A table of density, density of states near the Fermi level and Fermi velocity for crystals of two elements

In this example, VASP and PBEsol+SOC were used to calculate the density, density of states near the Fermi level and Fermi velocity for 13 crystals of two elements, and the results are collected in the table below. Strictly speaking, the mean atomic mass is not a result of these calculations but a value that follows from the formula.

```
crystal	density (g/cm³)	mean atomic mass (u)	DOS within 0.2 eV of the Fermi level (states/eV per atom)	mean Fermi velocity (×10⁵ m/s)
InPd (CsCl type)	10.73	111	0.3	10.0
LiIn (Fd-3m)	5.20	61	0.2	5.7
VRe (CsCl type)	14.48	119	0.5	5.1
TiMo3 (Fm-3m)	9.17	84	0.8	5.7
ZnTe (rock salt)	7.05	96	0.5	6.2
Sn2C (antifluorite)	6.77	83	0.3	7.1
BeAu (R-3m)	13.04	103	0.3	8.8
VMo (CsCl type)	8.70	73	0.7	6.9
TaIr (P4/mmm)	19.80	187	0.8	6.1
GeSn (I-4m2)	6.99	96	0.4	12.5
VAl3 (I4/mmm)	3.80	33	0.2	2.1
GaTe (rock salt)	6.68	99	0.4	11.7
VMo3 (Fm-3m)	9.57	85	0.5	6.3
```

Among these crystals, TaIr has the highest density (19.80 g/cm³). The lowest value, 3.80 g/cm³, is found for VAl3. Next, compare density and mean atomic mass. In this table, a higher density usually goes along with a higher mean atomic mass.

Looking closely, TiMo3 and GaTe do not fit the pattern. The density is 9.17 g/cm³ for TiMo3 and 6.68 g/cm³ for GaTe, while the mean atomic mass is 84 u for TiMo3 and 99 u for GaTe, so the mean atomic mass of TiMo3 is lower. Although the atoms of GaTe are heavier than those of TiMo3, they take up more room (24.5 Å³ against 15.2 Å³ per atom). Density is mean atomic mass over volume per atom, and here the larger volume outweighs the larger mass, so GaTe is less dense. For a further exception, take VMo and GeSn. You would expect VMo, with the higher density of 8.70 g/cm³ against 6.99 g/cm³, to follow the trend. Its mean atomic mass, however, is lower: 73 u for VMo compared with 96 u for GeSn. How can GeSn be less dense than VMo when its atoms are heavier? Each atom takes up more room, 22.7 Å³ against 14.0 Å³. Since density is mean atomic mass over volume per atom, that difference in volume is what decides it.